Calculated mean nearest-neighbour distance, density and formation energy are tabulated for 10 crystals of space group P-3m1. Calculations were done with PBE in VASP. Mean atomic masses are taken from the formulas, not from the calculations.

```
crystal	mean nearest-neighbour distance (Å)	density (g/cm³)	formation energy (eV/atom)	mean atomic mass (u)
MgVAsP	2.531	4.4	-0.432	45.29
Al2GaCl9	2.351	2.3	-1.078	36.89
Nb2VCN2	2.151	7.4	-0.853	46.13
Cd2SnSe3	2.906	6.4	-0.472	96.74
MoTe2O9	1.901	5.0	-1.083	41.26
Al3Pd2	2.547	6.0	-0.769	58.76
Ba6Bi2PN	3.027	5.4	-0.800	128.69
MgZn2Br6	2.305	3.6	-0.910	70.50
Ag2Pb3	3.072	10.0	0.092	167.47
Ca2Li2Mg2O5	2.167	3.1	-2.516	20.24
```

At 0.092 eV/atom, the formation energy of Ag2Pb3 is the highest in the table. The lowest is that of Ca2Li2Mg2O5, at -2.516 eV/atom. A tendency is seen: as the mean nearest-neighbour distance rises, the formation energy mostly rises with it. Against this trend, the formation energy of Ba6Bi2PN (-0.800 eV/atom) is lower than that of MgVAsP (-0.432 eV/atom), even though the mean nearest-neighbour distance of Ba6Bi2PN (3.027 Å) is larger than that of MgVAsP (2.531 Å). A further exception is found for Al2GaCl9 and Nb2VCN2: Al2GaCl9 has the larger mean nearest-neighbour distance (2.351 Å against 2.151 Å), yet its formation energy is lower than that of Nb2VCN2 (-1.078 eV/atom against -0.853 eV/atom). Similar mean nearest-neighbour distance does not imply similar formation energy, as shown by Nb2VCN2 (2.151 Å, -0.853 eV/atom) and Ca2Li2Mg2O5 (2.167 Å, -2.516 eV/atom). Averaged over the 3 crystals that contain magnesium, the formation energy is -1.286 eV/atom. Over the remaining crystals it is -0.709 eV/atom.